## Calculated bulk modulus, Debye temperature, shear modulus and mean nearest-neighbour distance of crystals that contain oxygen

For 9 crystals that contain oxygen, the table gives the bulk modulus, Debye temperature, shear modulus and mean nearest-neighbour distance. These are calculated values, obtained with AM05 in Quantum ESPRESSO 7.5.

| crystal | bulk modulus (GPa) | elastic Debye temperature (K) | shear modulus (GPa) | mean nearest-neighbour distance (Å) |
|---|---|---|---|---|
| CdO (zinc blende) | 100.0 | 217.9 | 17 | 2.2021 |
| BaGeO3 (Amm2) | 66.9 | 322.3 | 33 | 1.9647 |
| CdO (rock salt) | 139.5 | 339.1 | 46 | 2.3577 |
| LuYO3 (P3m1) | 153.5 | 342.7 | 46 | 2.2157 |
| HfO2 (fluorite) | 261.6 | 495.5 | 118 | 2.1801 |
| WO3 (P4/nmm) | 170.0 | 512.5 | 96 | 1.8327 |
| TiCO4 (F-43m) | 138.2 | 543.7 | 35 | 1.4482 |
| WO3 (ReO3 type) | 244.8 | 598.5 | 131 | 1.9063 |
| ZrO2 (fluorite) | 250.5 | 631.8 | 111 | 2.1933 |

The shear modulus and the Debye temperature tend to move in the same direction here, so crystals with a higher shear modulus generally have a higher Debye temperature. The trend does not hold for HfO2 and TiCO4. With 118 GPa against 35 GPa, HfO2 has the higher shear modulus, and still its Debye temperature, at 495.5 K, is lower than that of TiCO4, at 543.7 K. Of all the crystals listed, ZrO2 has the highest Debye temperature (631.8 K) and CdO (zinc blende) the lowest (217.9 K).